What follows is a table of 13 point defects in crystals that contain zinc. For each, the maximum shift of a host atom, outward shift of the neighbours and gap between filled and empty levels come from calculations with PBE, carried out in VASP 6.6.1.

| crystal | crystal structure | defect | max. shift of a host atom (Å) | mean outward shift of neighbours (Å) | gap between filled and empty levels (eV) |
|---|---|---|---|---|---|
| InGaZnO4 | R3m | Zn-on-In antisite, cell of 28 atoms | 0.07 | -0.036 | 0.000 |
| Zn3Cd2SeS4 | R3m | S vacancy (next to 1 Cd and 3 Zn), cell of 29 atoms | 0.77 | 0.010 | 1.374 |
| ZnBeO2 | P3m1 | O vacancy (next to 3 Be and 1 Zn), cell of 35 atoms | 0.40 | 0.112 | 1.516 |
| MgZn4O5 | Cm | Zn vacancy (site 3 of 4), cell of 29 atoms | 0.25 | 0.228 | 0.000 |
| MgZnO2 | P3m1 | Zn vacancy (site 2 of 3), cell of 35 atoms | 0.33 | 0.265 | 0.000 |
| ZnCdHgTe3 | P3m1 | Cd vacancy, cell of 23 atoms | 0.30 | -0.248 | 0.000 |
| Mg2Zn3O5 | R3m | O vacancy (site 5 of 5), cell of 29 atoms | 0.28 | -0.060 | 0.915 |
| MgZn5O6 | Cm | Zn vacancy (site 5 of 5), cell of 35 atoms | 0.30 | 0.231 | 0.000 |
| ZnCd4TeSe4 | R3m | Se vacancy (site 4 of 4), cell of 29 atoms | 0.75 | -0.166 | 0.365 |
| Mg3ZnF8 | Pmmm | Zn-on-Mg antisite (site 2 of 3), cell of 36 atoms | 0.05 | 0.040 | 5.168 |
| Zn5TeC2 | P-62m | C vacancy, −2% biaxial strain in the (0001) plane, cell of 23 atoms | 0.31 | -0.170 | 0.000 |
| Zn2TeS | R3m | Zn-on-Te antisite, cell of 28 atoms | 0.36 | -0.162 | 0.328 |
| Mg2Zn3CdS6 | P3m1 | S vacancy (site 6 of 6), cell of 35 atoms | 0.75 | -0.046 | 1.656 |

The outward shift of the neighbours ranges from -0.248 Å for the Cd vacancy in ZnCdHgTe3 up to 0.265 Å for the Zn vacancy in MgZnO2. In this table, the outward shift of the neighbours and the maximum shift of a host atom show no clear relation to each other. On average, the outward shift of the neighbours is -0.186 Å for the 4 crystals that contain tellurium and 0.083 Å for the remaining ones.